### Calculated ionisation energy, mean nearest-neighbour distance and band gap for films that contain bismuth

Each row is one of 9 films that contain bismuth. The columns give the ionisation energy, mean nearest-neighbour distance and band gap. These are calculated values (r2SCAN, the unnamed code).

| crystal | crystal structure | film | ionisation energy (eV) | mean nearest-neighbour distance (Å) | band gap (eV) |
|---|---|---|---|---|---|
| La5Bi5S2O18(001) | – | 10 Å, S at the surface | 6.1 | 2.1623 | 0.72 |
| MgBi2O6(100) | P4_2/mnm | 7.3 Å | 8.2 | 2.0409 | 1.16 |
| AlInBiAs(11-20) | R3m | 20.1 Å | 4.7 | 2.5702 | 0.41 |
| BaSrBiCl(110) | P4/mmm | 13.2 Å | 3.3 | 3.2747 | 0.69 |
| SrBiClO2(100) | Cmcm | 8.5 Å | 6.0 | 2.3899 | 2.05 |
| CdSiBi2(110) | I-42d | 9.2 Å | 4.4 | 2.7173 | 0.16 |
| LaBiO4(001) | – | 10 Å, O at the surface | 6.0 | 2.1290 | 1.13 |
| Na3Bi(110) | Fm-3m | 16.1 Å | 3.4 | 3.1768 | 0.16 |
| K2ZnCdBi2(11-20) | P-6m2 | 9.6 Å | 3.9 | 2.9556 | 0.87 |

As a rule, a higher ionisation energy comes with a smaller mean nearest-neighbour distance. There may be exceptions. Not all crystals follow it. La5Bi5S2O18(001) has a higher ionisation energy than LaBiO4(001), 6.1 eV versus 6.0 eV. Its mean nearest-neighbour distance, however, is larger: 2.1623 Å versus 2.1290 Å. BaSrBiCl(110) has the lowest ionisation energy of all entries. MgBi2O6(100) has the highest ionisation energy. Group the crystals by whether they contain oxygen. The 4 that do have a mean ionisation energy of 6.6 eV. Those that do not have a mean of 3.9 eV.